### Crystals that contain nickel and their calculated density and mean nearest-neighbour distance

The following table summarizes the density and mean nearest-neighbour distance of 17 crystals that contain nickel, as calculated with VASP at the PBEsol level. The values of the mean atomic mass follow from the formula of each crystal and are not computed quantities.

| crystal | structure | density (g/cm³) | mean atomic mass (u) | mean nearest-neighbour distance (Å) |
|---|---|---|---|---|
| CdNiPb8 | C222 | 10.9 | 182.87 | 2.812 |
| La2InNi2 | P4/mbm | 7.9 | 102.01 | 2.781 |
| In6NiCu2Ag3Au3 | R3 | 10.5 | 119.28 | 2.677 |
| NiCu3Ag2Sn2 | Amm2 | 9.6 | 87.81 | 2.658 |
| HfNiSi2Ge2 | C2 | 8.0 | 73.10 | 2.633 |
| Mg2ZnCd2Ni | F222 | 6.3 | 66.25 | 2.626 |
| Sr3Zr3Co2Ni2 | Cm | 5.6 | 77.18 | 2.576 |
| Ni3Ag2Sn2 | Cm | 9.2 | 89.89 | 2.507 |
| Al5CoNi2Pt2 | C2/m | 9.1 | 70.14 | 2.479 |
| MnFe2Ni3 | Pmmm | 8.8 | 57.12 | 2.451 |
| NiIr2Mo2Si4 | P3m1 | 9.1 | 83.04 | 2.389 |
| TiNi2B | Heusler | 7.1 | 44.02 | 2.371 |
| NiIrSi4 | P4/mmm | 7.1 | 60.54 | 2.369 |
| Ni4Si3Sn | Pmm2 | 7.2 | 54.72 | 2.357 |
| Ni4Si3Ge | Amm2 | 6.9 | 48.96 | 2.334 |
| CoNi2Si6 | Immm | 5.0 | 38.31 | 2.303 |
| CoNi2PtB4 | Pm | 10.1 | 51.83 | 1.962 |

Among the crystals considered, CdNiPb8 has the largest mean nearest-neighbour distance, at 2.812 Å, while the smallest mean nearest-neighbour distance, 1.962 Å, is obtained for CoNi2PtB4. A tendency for the mean atomic mass to be higher in crystals whose mean nearest-neighbour distance is larger can be seen in the table. A deviation is observed for Mg2ZnCd2Ni compared with NiIr2Mo2Si4. Its mean nearest-neighbour distance is larger (2.626 Å against 2.389 Å), but its mean atomic mass (66.25 u) is lower than that of NiIr2Mo2Si4 (83.04 u). Another deviation is observed for HfNiSi2Ge2, whose mean nearest-neighbour distance is larger than that of Ni3Ag2Sn2 (2.633 Å versus 2.507 Å). Nevertheless, the mean atomic mass obtained for HfNiSi2Ge2, 73.10 u, is lower than the 89.89 u found for Ni3Ag2Sn2. Nearly the same mean nearest-neighbour distance is calculated for CdNiPb8 (2.812 Å) and La2InNi2 (2.781 Å), while the values of the mean atomic mass, 182.87 u and 102.01 u, are clearly different.